Maximum zone-centre phonon frequency without LO shift and minimum optical phonon frequency of crystals of three elements

For 8 crystals of three elements we have calculated the maximum zone-centre phonon frequency without LO shift and minimum optical phonon frequency with PET-OMAD-S, using UPET, and the results are collected in the following table. The mean atomic mass needs no calculation of this kind, since the formula determines it.

```
crystal            max. phonon at Γ, no LO shift (cm⁻¹)  min. optical phonon at Γ (cm⁻¹)  mean atomic mass (u)
BaSrHg10 (P6/mmm)                                 129.4                            −27.4                185.90
GePbP2 (I-42d)                                    368.4                             30.8                 85.44
NaMgBi (P4/nmm)                                   251.4                             57.3                 85.42
NbWSi4 (Cmme)                                     386.0                            117.1                 64.85
ZrW3O8 (P2/m)                                     725.4                             82.8                 64.23
TiNbC2 (P-6m2)                                    618.1                            248.1                 41.20
InBN2 (Cm)                                       1045.9                             85.1                 38.41
ZrMoO6 (Pmm2)                                     825.4                           −170.1                 35.40
```

On the whole, the mean atomic mass is lower where the maximum zone-centre phonon frequency without LO shift is higher. This is a tendency, not a strict law. The tendency does not hold for GePbP2 and NaMgBi. Here the crystal with the higher maximum zone-centre phonon frequency without LO shift, GePbP2 (368.4 cm⁻¹ against 251.4 cm⁻¹), has the higher mean atomic mass: 85.44 u against 85.42 u. The highest maximum zone-centre phonon frequency without LO shift in the table belongs to InBN2 (1045.9 cm⁻¹), the lowest to BaSrHg10 (129.4 cm⁻¹). In the table, a negative frequency denotes an imaginary one. Its presence tells us that the structure is not stable in the form considered here.